Quantum ESPRESSO calculations with PBEsol provided the distance to the site's neighbours, gap between filled and empty levels and substitution energy of the 6 bromine-doped crystals that contain chlorine in the table.

```
crystal,crystal structure,defect,mean distance to neighbours (Å),gap between filled and empty levels (eV),substitution energy (eV)
ZrNCl,–,"Br-doped, sheet, cell of 24 atoms",2.741,1.785,0.339
Cs2TiCl6,Fm-3m,"Br-doped, cell of 36 atoms",2.520,2.047,0.370
TlCl,Cmcm,"Br-doped, cell of 24 atoms",3.202,2.099,0.170
CdCl2,–,"Br-doped, sheet, cell of 36 atoms",2.750,3.876,0.204
RbK2Cl3,I4/mmm,"Br-doped, cell of 30 atoms",3.255,4.853,0.339
SrCl2,Pnnm,"Br-doped, cell of 24 atoms",3.001,5.055,0.411
```

The gap between filled and empty levels ranges from 1.785 eV for Br-doped ZrNCl to 5.055 eV for Br-doped SrCl2. Where the distance to the site's neighbours is larger, the gap between filled and empty levels is mostly larger too.

Br-doped ZrNCl departs from this tendency: its distance to the site's neighbours is larger than that of Br-doped Cs2TiCl6 (2.741 Å against 2.520 Å), yet its gap between filled and empty levels is smaller (1.785 eV against 2.047 eV). Br-doped ZrNCl and Br-doped CdCl2 have nearly the same distance to the site's neighbours (2.741 Å and 2.750 Å) but clearly different values of gap between filled and empty levels (1.785 eV and 3.876 eV).

All defects are neutral, and their energies refer to atoms exchanged with the pure elements.